## Minimum optical phonon frequency, maximum zone-centre phonon frequency without LO shift and bulk modulus in crystals of three elements

The minimum optical phonon frequency, maximum zone-centre phonon frequency without LO shift and bulk modulus shown here were calculated for 10 crystals of three elements with SevenNet at the SevenNet-l3i5 level.

\begin{tabular}{lrrrr}
\hline
crystal & structure & min. optical phonon at Γ (cm⁻¹) & max. phonon at Γ, no LO shift (cm⁻¹) & bulk modulus (GPa) \\
\hline
Zn4SiS6 & Cc & 52 & 545.73 & 45.9 \\
Al8As3P5 & Pm & 67 & 410.36 & 79.1 \\
Al4As3P & Amm2 & 75 & 390.08 & 71.7 \\
ScSbO4 & I-4 & 77 & 855.03 & 19.2 \\
FeRu2Pb & Heusler & 96 & 170.40 & 151.2 \\
Zr3HfO8 & P1 & 102 & 721.39 & 179.7 \\
HfGeO4 & Pc & 112 & 757.45 & 196.6 \\
MgPtO2 & R-3m & 115 & 738.99 & 136.4 \\
Ni4Si3Ge & Pm & 121 & 361.75 & 173.5 \\
ScAlO3 & R-3 & 220 & 668.73 & 192.0 \\
\hline
\end{tabular}

No crystal in the table exceeds the bulk modulus of HfGeO4, 196.6 GPa, and none falls below that of ScSbO4, 19.2 GPa. A higher minimum optical phonon frequency tends to come with a higher bulk modulus. The trend does not always hold. ScSbO4 has a higher minimum optical phonon frequency than Al8As3P5 (77 cm⁻¹ against 67 cm⁻¹), yet its bulk modulus is lower: 19.2 GPa compared with 79.1 GPa.